The table collects the calculated net spin moment per atom and Fermi velocity of 9 crystals of two elements, obtained with PW91 as implemented in PySCF. The calculations were carried out on structures that had already been relaxed with PBEsol. The mean atomic mass is not a result of the calculations but follows directly from the chemical formula.

```
crystal  structure  net moment per atom (μB)  mean Fermi velocity (×10⁵ m/s)  mean atomic mass (u)
MnS      NiAs type                      1.08                            3.67                  43.5
FeNi        P4/mmm                      1.64                            4.81                  57.3
MnTe     NiAs type                      1.88                            3.91                  91.3
MnSe     NiAs type                      2.05                            4.33                  67.0
SmS      rock salt                      2.96                            2.08                  91.2
TbAs     rock salt                      3.45                            4.12                 116.9
GdSb     rock salt                      3.51                            7.54                 139.5
GdBi     rock salt                      3.51                            7.42                 183.1
LiGd     CsCl type                      4.14                            3.65                  82.1
```

Crystals with a higher mean atomic mass tend to have a larger net spin moment per atom as well. An exception to this tendency is provided by TbAs and LiGd: TbAs has the higher mean atomic mass of the two (116.9 u against 82.1 u), yet its net spin moment per atom (3.45 μB) is smaller than that of LiGd (4.14 μB). The largest net spin moment per atom in the table is found for LiGd (4.14 μB), and the smallest net spin moment per atom for MnS (1.08 μB). For the remaining crystals the mean net spin moment per atom is 2.18 μB, whereas for the 3 crystals that contain gadolinium it is 3.72 μB. Along the series MnS 1.08 μB, MnSe 2.05 μB, MnTe 1.88 μB, in which one element is replaced by the next member of its group, the net spin moment per atom does not change monotonically.